Density of states near the Fermi level and work function of films with (10-10) faces that contain nitrogen

The table lists density of states near the Fermi level and work function for 10 films with (10-10) faces that contain nitrogen, calculated with PBE in SIESTA. The input structures are PBEsol relaxed structures.

| crystal | crystal structure | film | DOS within 0.2 eV of the Fermi level (states/eV per atom) | work function (eV) |
|---|---|---|---|---|
| Nb2CN(10-10) | R-3m | 3.6 Å | 0.5 | 3.25 |
| HfN(10-10) | NiAs type | 10.8 Å | 0.4 | 3.13 |
| ZrHfN2(10-10) | R-3m | 5.5 Å | 0.4 | 3.41 |
| NbN(10-10) | NiAs type | 10.2 Å | 0.5 | 3.10 |
| MoN(10-10) | NiAs type | 5.0 Å | 0.6 | 4.95 |
| Zr3C2N(10-10) | P-31m | 14.6 Å | 0.4 | 2.40 |
| VMoN2(10-10) | P-3m1 | 7.2 Å | 0.6 | 4.18 |
| Zr2NbN3(10-10) | P-3m1 | 8.3 Å | 0.5 | 3.16 |
| TaN(10-10) | P-62m | 6.0 Å | 0.4 | 3.24 |
| Zr2CN(10-10) | R-3m | 3.8 Å | 0.3 | 2.18 |

Crystals with a higher density of states near the Fermi level mostly have a larger work function, with some exceptions. Compare NbN(10-10) and ZrHfN2(10-10). NbN(10-10) has a higher density of states near the Fermi level (0.5 states/eV per atom vs 0.4 states/eV per atom), but its work function is smaller: 3.10 eV vs 3.41 eV. For the 3 crystals that contain carbon, mean work function is 2.61 eV. For all others it is 3.60 eV. MoN(10-10) has the largest work function at 4.95 eV. Zr2CN(10-10) has the smallest work function at 2.18 eV.